## A table of longitudinal speed of sound, elastic constant C12 and Debye temperature for crystals of two elements

For this part of the report we calculated the longitudinal speed of sound, elastic constant C12 and Debye temperature of 16 crystals of two elements using PET-OMat-S in UPET, and the results are collected in the table.

```
crystal,structure,longitudinal speed of sound (km/s),C12 (GPa),elastic Debye temperature (K)
CoO,rock salt,6.356,114.6,513.79
V3S2,R32,6.340,96.0,429.11
Ni2Mo,P6_3/mmc,6.183,161.3,474.89
Zr3N2,R3m,5.951,95.5,397.78
Si2Sn,I4_1/amd,5.468,26.3,360.19
ScCo2,cubic Laves,5.260,94.4,379.22
CaNi2,cubic Laves,5.120,68.8,366.47
TaAs,WC type,5.009,101.4,367.16
Pd2Ir7,P-31m,4.946,194.6,368.82
TiRe2,P6_3/mmc,4.806,227.4,252.73
SiSn,P-6m2,4.756,33.6,306.18
GaAs,zinc blende,4.674,40.9,316.17
Mg3Sb2,P-3m1,3.939,38.2,214.51
CaPd,CsCl type,3.469,51.5,161.28
B2Te5,I4/m,3.010,-0.1,189.80
PrTl3,Cu3Au type,2.381,38.4,123.41
```

The longitudinal speed of sound ranges from 2.381 km/s for PrTl3 up to 6.356 km/s for CoO. Most of the time, the crystals whose Debye temperature is higher are also the ones whose longitudinal speed of sound is higher. Pd2Ir7 and Si2Sn depart from this pattern. The Debye temperature is higher for Pd2Ir7 (368.82 K) than for Si2Sn (360.19 K), yet the longitudinal speed of sound of Pd2Ir7, at 4.946 km/s, is lower than the 5.468 km/s found for Si2Sn. The same thing happens with GaAs and TiRe2. Even though GaAs has the higher Debye temperature, at 316.17 K versus 252.73 K, its longitudinal speed of sound is lower: 4.674 km/s for GaAs and 4.806 km/s for TiRe2.